**Point defects in crystals that contain gallium: maximum gap near the Fermi level and maximum atomic spin moment**

What follows is a table of 12 point defects in crystals that contain gallium, each given with its maximum gap near the Fermi level and maximum atomic spin moment. None of these figures was measured: they come from calculations with PBEsol, carried out in Quantum ESPRESSO 7.5.

```
crystal,crystal structure,defect,max. gap near the Fermi level (eV),max. spin moment of an atom (μB)
GaAlN2,Cm,"Ga vacancy (site 3 of 3), cell of 35 atoms",2.155,0.45
Sc3GaN4,P-43m,"F interstitial, cell of 33 atoms",2.503,0.12
Ga3AlN4,Pm,"Pb-doped, cell of 32 atoms",1.308,0.15
MgScGaO4,R3m,"Sc vacancy, cell of 27 atoms",2.670,0.54
GaBN2,P3m1,"Pb-doped, cell of 48 atoms",0.912,0.22
Ga2O3,C2/m,12.5% Hg,1.320,0.15
ScGaO3,C2/m,8.33% N,2.157,0.55
Ga2InN3,I-4m2,"Ga vacancy, +2% biaxial strain in the (001) plane, cell of 29 atoms",0.301,0.48
Ga2CdSe4,I-4,"Ga vacancy (site 1 of 2), cell of 34 atoms",0.238,0.23
Zn2AlGa3O8,R-3m,"Zn-on-Ga antisite, cell of 28 atoms",2.366,0.15
ScAl6GaN8,C2/m,"Al vacancy (site 2 of 3), cell of 47 atoms",2.768,0.16
AlGa2N3,Imm2,"Ga vacancy, cell of 29 atoms",1.815,0.45
```

Among these crystals, ScGaO3 with 8.33% N has the largest maximum atomic spin moment, at 0.55 μB, and the F interstitial in Sc3GaN4 the smallest, at 0.12 μB. No consistent connection between maximum gap near the Fermi level and maximum atomic spin moment can be read from these values.